# A computational survey of density and volume per atom in crystals that contain silicon

Using VASP at the vdW-DF-cx level, I obtained the density and volume per atom for 13 crystals that contain silicon, as tabulated below. The column of mean atomic masses reflects only the composition given by each formula, not the calculations.

| crystal | structure | density (g/cm³) | mean atomic mass (u) | volume per atom (Å³) |
|---|---|---|---|---|
| Si3Sn | Fmm2 | 3.4 | 50.7 | 24.68 |
| Mg6SiGeSn | Imm2 | 2.9 | 40.6 | 22.99 |
| Si3Ge | Fmm2 | 3.0 | 39.2 | 21.94 |
| Si7Sn | Amm2 | 3.0 | 39.4 | 21.82 |
| ZrSi5Ge6 | Cm | 4.4 | 55.6 | 21.21 |
| SiSn | CsCl type | 5.8 | 73.4 | 20.84 |
| CoNi2Mo2Si4 | P3m1 | 6.4 | 53.4 | 13.86 |
| Ti2SiC | P6_3/mmc | 4.4 | 34.0 | 12.72 |
| RuSi | CsCl type | 8.6 | 64.6 | 12.44 |
| Cu3Si | I4/mmm | 7.8 | 54.7 | 11.68 |
| ZnSiN2 | P-6m2 | 4.4 | 30.4 | 11.53 |
| GeSiC2 | P-4m2 | 4.6 | 31.2 | 11.32 |
| CrCo2Si | Heusler | 7.6 | 49.5 | 10.85 |

In general, the volume per atom is smaller where the density is higher, although the trend is not strict. An exception: CoNi2Mo2Si4 has a higher density than ZnSiN2 (6.4 g/cm³ against 4.4 g/cm³), yet its volume per atom of 13.86 Å³ is larger than the 11.53 Å³ of ZnSiN2. Density is the mean atomic mass divided by the volume per atom. Thus CoNi2Mo2Si4, with a mean atomic mass of 53.4 u against 30.4 u for ZnSiN2, ends up denser although it has the larger volume per atom. RuSi and GeSiC2 form a further counterexample. Here RuSi has the higher density, 8.6 g/cm³ compared with 4.6 g/cm³ for GeSiC2, whereas its volume per atom, 12.44 Å³, is larger than the 11.32 Å³ found for GeSiC2. I find RuSi denser than GeSiC2 despite its larger volume per atom. The reason is the mean atomic mass, 64.6 u for RuSi against 31.2 u for GeSiC2, since density is that mass divided by the volume per atom. Si3Sn shows the largest volume per atom in the table, 24.68 Å³, while CrCo2Si shows the smallest, 10.85 Å³. Among the crystals, 4 contain tin. Their mean volume per atom is 22.58 Å³, compared with 14.17 Å³ for the others.